### Computed density of states near the Fermi level, defect formation energy, outward shift of the neighbours and maximum shift of a host atom in ruthenium vacancies

This table summarizes calculated values of density of states near the Fermi level, defect formation energy, outward shift of the neighbours and maximum shift of a host atom for 11 ruthenium vacancies. Each value comes from PBEsol, as implemented in the unnamed code.

| crystal | crystal structure | defect | DOS within 0.4 eV of the Fermi level (states/eV per atom) | defect formation energy (eV) | mean outward shift of neighbours (Å) | max. shift of a host atom (Å) |
|---|---|---|---|---|---|---|
| RhRu11 | Amm2 | Ru vacancy (site 8 of 8), cell of 35 atoms | 0.9 | 3.215 | 0.00 | 0.035 |
| ThRu3B2 | P6/mmm | Ru vacancy, cell of 35 atoms | 0.7 | 2.567 | −0.03 | 0.188 |
| Ta6NbCu2Ru5 | Pm | Ru vacancy (site 1 of 5), cell of 27 atoms | 0.7 | 2.348 | −0.04 | 0.419 |
| Al3NiRu | I4mm | Ru vacancy, cell of 24 atoms | 0.4 | 2.103 | −0.03 | 0.174 |
| Ta4Ru3W | I4/mmm | Ru vacancy (14-fold site), cell of 31 atoms | 0.8 | 1.987 | −0.03 | 0.069 |
| RuWN | P4/nmm | Ru vacancy, cell of 23 atoms | 0.7 | 1.946 | −0.11 | 0.697 |
| AlRu | CsCl type | Ru vacancy, cell of 31 atoms | 0.7 | 1.696 | 0.01 | 0.011 |
| Al4Co2CuRu | I4/mmm | Ru vacancy, cell of 31 atoms | 0.4 | 1.410 | 0.00 | 0.034 |
| In2Ru | Fddd | Ru vacancy, cell of 23 atoms | 0.3 | 0.945 | −0.01 | 0.068 |
| RuO2 | Pa-3 | Ru vacancy, cell of 23 atoms | 0.6 | 0.883 | 0.22 | 0.225 |
| Ga4Ru3 | C2/m | Ru vacancy (10-fold site), cell of 34 atoms | 0.7 | 0.782 | −0.12 | 0.782 |

On the whole, the outward shift of the neighbours is smaller where the maximum shift of a host atom is larger, although the trend is not strict. An example of an exception is provided by the Ru vacancy in RuO2 and the Ru vacancy in In2Ru. The maximum shift of a host atom is larger for the Ru vacancy in RuO2 (0.225 Å) than for the Ru vacancy in In2Ru (0.068 Å), but the outward shift of the neighbours is larger for the Ru vacancy in RuO2, at 0.22 Å against −0.01 Å. At one end of the range stands the Ru vacancy in RuO2, with an outward shift of the neighbours of 0.22 Å, and at the other the Ru vacancy in Ga4Ru3, with −0.12 Å. Throughout, the defects are neutral, and the energies assume that atoms are exchanged with the pure elements.